For 18 crystals that contain titanium, the minimum direct gap and effective electron mass were calculated with mBJ using VASP, and the results are collected in the table below. Each structure had already been relaxed with r2SCAN, and these calculations were performed on the resulting geometries. The column for mean atomic mass follows from each formula alone and is independent of the calculations.

```json
[
  {"crystal": "Mg2TiSiO6 (Cm)", "minimum direct gap (eV)": 4.6, "mean atomic mass (u)": 22, "electron mass (mₑ)": 2.03},
  {"crystal": "Zr2HfTiO8 (I-42m)", "minimum direct gap (eV)": 4.5, "mean atomic mass (u)": 45, "electron mass (mₑ)": 3.71},
  {"crystal": "HfTiO4 (Pc)", "minimum direct gap (eV)": 3.9, "mean atomic mass (u)": 48, "electron mass (mₑ)": 2.24},
  {"crystal": "Ca3HfTi2O9 (P-3m1)", "minimum direct gap (eV)": 3.6, "mean atomic mass (u)": 36, "electron mass (mₑ)": 0.86},
  {"crystal": "TiTeH2O6 (R-3)", "minimum direct gap (eV)": 3.5, "mean atomic mass (u)": 27, "electron mass (mₑ)": 1.26},
  {"crystal": "Sr3HfTi2O9 (P-3m1)", "minimum direct gap (eV)": 3.5, "mean atomic mass (u)": 45, "electron mass (mₑ)": 0.88},
  {"crystal": "NaTi2BiO6 (R3)", "minimum direct gap (eV)": 3.5, "mean atomic mass (u)": 42, "electron mass (mₑ)": 1.74},
  {"crystal": "CaTiO3 (cubic perovskite)", "minimum direct gap (eV)": 3.5, "mean atomic mass (u)": 27, "electron mass (mₑ)": 0.74},
  {"crystal": "TiSnPb2O6 (Fm-3m)", "minimum direct gap (eV)": 3.3, "mean atomic mass (u)": 68, "electron mass (mₑ)": 0.39},
  {"crystal": "Ba3HfTi2O9 (P-3m1)", "minimum direct gap (eV)": 3.3, "mean atomic mass (u)": 55, "electron mass (mₑ)": 0.94},
  {"crystal": "CaTi2PbO6 (Amm2)", "minimum direct gap (eV)": 3.3, "mean atomic mass (u)": 44, "electron mass (mₑ)": 1.03},
  {"crystal": "ZrTiPb2O6 (Fm-3m)", "minimum direct gap (eV)": 3.2, "mean atomic mass (u)": 65, "electron mass (mₑ)": 0.92},
  {"crystal": "SrTi3Pb2O9 (Amm2)", "minimum direct gap (eV)": 2.8, "mean atomic mass (u)": 53, "electron mass (mₑ)": 0.99},
  {"crystal": "ZrTi2O6 (Immm)", "minimum direct gap (eV)": 2.8, "mean atomic mass (u)": 31, "electron mass (mₑ)": 1.69},
  {"crystal": "ZrTiSn2O6 (P4mm)", "minimum direct gap (eV)": 2.4, "mean atomic mass (u)": 47, "electron mass (mₑ)": 1.29},
  {"crystal": "TiCoBi (half-Heusler)", "minimum direct gap (eV)": 1.6, "mean atomic mass (u)": 105, "electron mass (mₑ)": 1.89},
  {"crystal": "La2TiSnO6 (R-3)", "minimum direct gap (eV)": 1.5, "mean atomic mass (u)": 54, "electron mass (mₑ)": 1.32},
  {"crystal": "ScTi2CuO6 (I-42m)", "minimum direct gap (eV)": 0.4, "mean atomic mass (u)": 30, "electron mass (mₑ)": 1.95}
]
```

Of the crystals listed, Zr2HfTiO8 has the largest effective electron mass, at 3.71 mₑ, and TiSnPb2O6 the smallest effective electron mass, at 0.39 mₑ. The mean atomic mass and the effective electron mass do not appear to be related in any consistent way here. Among the crystals that contain lead, 4 in all, the mean effective electron mass comes to 0.83 mₑ, whereas the other entries give a mean of 1.61 mₑ.